The following table gives the mean nearest-neighbour distance and density of states near the Fermi level of 10 crystals that contain tin. Every value in it was calculated with PBE in VASP 6.6.1.

| crystal | structure | mean nearest-neighbour distance (Å) | DOS within 0.2 eV of the Fermi level (states/eV per atom) |
|---|---|---|---|
| Ni2CuSn | Ama2 | 2.5707 | 0.6 |
| LuAlSnC2 | P-4m2 | 2.3515 | 0.5 |
| InAg2Sn | P4/mmm | 3.1185 | 0.4 |
| NiCu5Sn2 | Pmm2 | 2.6309 | 0.3 |
| Cu3Pd3Sn2 | R3m | 2.6399 | 0.3 |
| ScSn3As4 | Pm-3m | 2.8724 | 0.3 |
| Li4SiSnAs4 | Amm2 | 2.5672 | 0.3 |
| Cu2Sn | I4/mmm | 2.6480 | 0.3 |
| Cu3Sn | Fm-3m | 2.6712 | 0.2 |
| Cd2CuSnO4 | P4mm | 2.1297 | 0.2 |

I find the largest mean nearest-neighbour distance for InAg2Sn, at 3.1185 Å, and the smallest for Cd2CuSnO4, at 2.1297 Å. Knowing the density of states near the Fermi level of a crystal in this table tells us little about its mean nearest-neighbour distance.